I calculated the formation energy, mean nearest-neighbour distance and minimum optical phonon frequency of 8 crystals that contain indium with SevenNet-l3i5, using SevenNet 0.13.0, and collect the results in the table below.

| crystal | structure | formation energy (eV/atom) | mean nearest-neighbour distance (Å) | min. optical phonon at Γ (cm⁻¹) |
|---|---|---|---|---|
| LaScAlInO6 | I-4 | -2.777 | 2.017 | -191 |
| Ca2In2O5 | Ima2 | -2.129 | 2.148 | 29 |
| ScInCd3O6 | R3m | -1.633 | 2.182 | -50 |
| Sc2AlInN4 | P2/m | -1.098 | 2.192 | 91 |
| Na5In3O4 | Pmm2 | -1.027 | 2.266 | -108 |
| In4AsP3 | P3m1 | -0.221 | 2.596 | 45 |
| In2NiPd | P2_1/m | -0.295 | 2.681 | 65 |
| TaIn2Ni | I4/mmm | 0.229 | 2.869 | -79 |

I observe a general tendency for the formation energy to be higher in crystals whose mean nearest-neighbour distance is larger, with some exceptions. An exception is In2NiPd: its mean nearest-neighbour distance of 2.681 Å is larger than that of In4AsP3 (2.596 Å), but its formation energy is lower, -0.295 eV/atom compared with -0.221 eV/atom. At 0.229 eV/atom, the formation energy of TaIn2Ni is the highest in the table. The lowest formation energy, -2.777 eV/atom, belongs to LaScAlInO6. In the phonon table, I list imaginary frequencies as negative numbers. Any negative entry therefore indicates that the structure is not stable in this form. I note that such calculations cannot tell whether each of these crystals can actually be made, and some exist only as hypothetical structures.